Table: defect formation energy and maximum shift of a host atom of hydrogen interstitials in crystals that contain aluminium

The following 8 hydrogen interstitials in crystals that contain aluminium were calculated with MACE-MPA-0 in MACE. The table gives their defect formation energy and maximum shift of a host atom.

| crystal | crystal structure | defect | defect formation energy (eV) | max. shift of a host atom (Å) |
|---|---|---|---|---|
| Al12W | Im-3 | H interstitial, cell of 27 atoms | 0.2 | 0.020 |
| AlNi | R-3m | H interstitial, +1.6% biaxial strain in the (0001) plane, cell of 33 atoms | 0.2 | 0.070 |
| HfAl | P4/mmm | H interstitial, cell of 33 atoms | 0.1 | 0.071 |
| ZrAl6W | C2/m | H interstitial, +1% biaxial strain in the (001) plane, cell of 25 atoms | 0.3 | 0.078 |
| InAlN2 | Cm | H interstitial, +1% biaxial strain in the (10-10) plane, cell of 33 atoms | 0.7 | 0.190 |
| Mg2Al3GaO8 | C2/m | H interstitial, cell of 29 atoms | 1.7 | 0.280 |
| Al2SbAs | R3m | H interstitial, cell of 29 atoms | 0.8 | 0.445 |
| Al3Sb2As | P-4m2 | H interstitial, cell of 25 atoms | 1.1 | 0.585 |

- In general, a larger maximum shift of a host atom goes with a higher defect formation energy in this table.
- One exception is the H interstitial in HfAl compared with the H interstitial in Al12W. Its maximum shift of a host atom of 0.071 Å exceeds the 0.020 Å of the H interstitial in Al12W, while its defect formation energy of 0.1 eV is lower than the 0.2 eV of the H interstitial in Al12W.
- The largest and smallest values of maximum shift of a host atom are found for the H interstitial in Al3Sb2As (0.585 Å) and the H interstitial in Al12W (0.020 Å) respectively.

The defects are neutral, and their energies are for atoms exchanged with the pure elements.